Calculated formation energy, density and volume per atom for crystals of space group C2/m that contain tantalum

This table covers 7 crystals of space group C2/m that contain tantalum. It shows formation energy, density and volume per atom. Each value is an LDA result from VASP.

```
crystal   formation energy (eV/atom)  density (g/cm³)  volume per atom (Å³)
Hf2Ta3                         0.088             16.1                 18.55
Ta3WC4                        -0.456             15.1                 10.68
TaMo7                         -0.067             11.5                 15.37
Li2TaVN4                      -1.192              6.8                  9.21
TaNbV2O8                      -2.906              6.6                 10.56
TaNbAl6                       -0.389              5.9                 15.32
Li2TaVO6                      -2.762              5.4                 10.59
```

There is a tendency here. Crystals with a higher formation energy mostly show a larger volume per atom too. Take Li2TaVN4 and TaNbV2O8. Li2TaVN4 has the higher formation energy, -1.192 eV/atom against -2.906 eV/atom. But its volume per atom is smaller, 9.21 Å³ against 10.56 Å³.